Mean nearest-neighbour distance, formation energy and density for a set of crystals that contain iodine

The table below lists the mean nearest-neighbour distance, formation energy and density of 16 crystals that contain iodine, all calculated with PBEsol in VASP.

| crystal | structure | mean nearest-neighbour distance (Å) | formation energy (eV/atom) | density (g/cm³) |
|---|---|---|---|---|
| Cs2TeI3Cl3 | R3m | 2.957 | −1.19 | 4.161 |
| KGeI2Br | P4/mmm | 3.037 | −1.00 | 4.051 |
| Ca2IN | R-3m | 2.670 | −1.35 | 4.154 |
| Rb2CdI2Cl2 | I4/mmm | 2.948 | −1.47 | 4.080 |
| Ca2PI | P3m1 | 2.898 | −1.44 | 3.108 |
| TlSbI4 | Cmmm | 3.056 | −0.57 | 5.194 |
| K2AuBiI6 | Fm-3m | 3.156 | −0.87 | 4.981 |
| Rb2AgSbI6 | P4/mmm | 3.116 | −0.91 | 4.636 |
| Li4ICl3 | Pm-3m | 2.670 | −1.68 | 2.848 |
| CsAsI4 | Cmmm | 2.980 | −0.74 | 4.099 |
| K2InBiI6 | Fm-3m | 3.319 | −0.97 | 4.118 |
| BaPbPI | Pmm2 | 2.950 | −0.65 | 4.581 |
| InI | NiAs type | 3.415 | −0.53 | 5.083 |
| K2AgBiI6 | Fm-3m | 3.176 | −0.93 | 4.580 |
| SbI | NiAs type | 3.299 | 0.06 | 7.006 |
| NaTlSn2I6 | P4/mmm | 3.287 | −0.68 | 4.489 |

Looking at the formation energy, the extremes are SbI at 0.06 eV/atom and Li4ICl3 at −1.68 eV/atom. There is a general tendency for the formation energy to be higher where the density is higher, with some exceptions. The trend breaks for Cs2TeI3Cl3 relative to CsAsI4, where a higher density (4.161 g/cm³ rather than 4.099 g/cm³) comes with a formation energy that is lower, namely −1.19 eV/atom rather than −0.74 eV/atom. Averaged over the 3 entries that contain chlorine, the formation energy is −1.45 eV/atom, while the remaining crystals average −0.81 eV/atom.